Calculated mean nearest-neighbour distance, density of states near the Fermi level, work function and surface energy of films with (11-20) faces that contain carbon

We calculated the mean nearest-neighbour distance, density of states near the Fermi level, work function and surface energy of 13 films with (11-20) faces that contain carbon with PBE, using Quantum ESPRESSO 7.5, and collected the results in this table.

```
crystal,crystal structure,film,mean nearest-neighbour distance (Å),DOS within 0.2 eV of the Fermi level (states/eV per atom),work function (eV),surface energy (J/m²)
ZrNb3C4(11-20),R-3m,8.0 Å,2.159,0.365,3.6,3.043
Ti2CN(11-20),P-3m1,9.0 Å,2.054,0.606,3.4,2.977
WC(11-20),WC type,7.3 Å,2.127,0.404,4.6,3.760
Al2CS(11-20),R-3m,4.8 Å,2.042,0.257,4.1,1.584
TaVC2(11-20),R-3m,9.2 Å,2.085,0.472,4.1,3.133
Zr4CN3(11-20),R-3m,8.2 Å,2.198,0.449,2.8,2.741
TaNbC(11-20),P3m1,6.3 Å,2.116,0.943,3.5,3.318
HfNbC2(11-20),P-6m2,6.4 Å,2.141,0.618,3.7,3.291
WSiC2(11-20),R3m,4.7 Å,1.876,0.456,4.6,1.909
Nb2CO(11-20),P-6m2,6.0 Å,2.138,0.726,3.9,2.445
Nb2AlC(11-20),P6_3/mmc,4.7 Å,2.280,0.499,3.7,2.510
TaNbCN(11-20),P3m1,6.0 Å,2.110,0.652,4.2,2.699
Nb2C(11-20),CdI2 type,7.8 Å,2.121,0.626,3.4,2.951
```

For this set, the density of states near the Fermi level and the work function look largely unrelated. With a density of states near the Fermi level of 0.449 states/eV per atom for Zr4CN3(11-20) and 0.456 states/eV per atom for WSiC2(11-20), the two are almost level, yet their values of work function differ clearly, at 2.8 eV and 4.6 eV.